# Calculated density and volume per atom of crystals that contain zirconium

The table below lists the density and volume per atom of 9 crystals that contain zirconium, as they were calculated with r2SCAN in VASP 6.6.1. The mean atomic mass was derived from the formula of each crystal rather than from the calculations.

```
crystal         structure  density (g/cm³)  mean atomic mass (u)  volume per atom (Å³)
ZrB3                Pm-3n              4.8                  30.9                  10.6
ZrP3               I4/mmm              4.7                  46.0                  16.3
ZrB             NiAs type              5.5                  51.0                  15.4
ZrO                P4/mmm              6.0                  53.6                  14.9
Zr3S2                 R32              5.5                  67.6                  20.2
ScZr              WC type              4.7                  68.1                  24.1
Zr3Si          Cu3Au type              6.3                  75.4                  19.9
ZrSb3          Cu3Au type              7.5                 114.1                  25.1
ZrVOs3   cubic perovskite             13.4                 142.6                  17.7
```

Where the mean atomic mass was higher, the volume per atom was mostly larger too. One exception was ZrVOs3: its mean atomic mass was higher than that of ScZr (142.6 u against 68.1 u), yet its volume per atom, 17.7 Å³, was smaller than the 24.1 Å³ of ScZr. A further exception was ZrO. Its mean atomic mass (53.6 u) was higher than that of ZrP3 (46.0 u), yet its volume per atom (14.9 Å³) was smaller than the 16.3 Å³ found for ZrP3. Of all the crystals listed, ZrSb3 had the largest volume per atom and ZrB3 the smallest.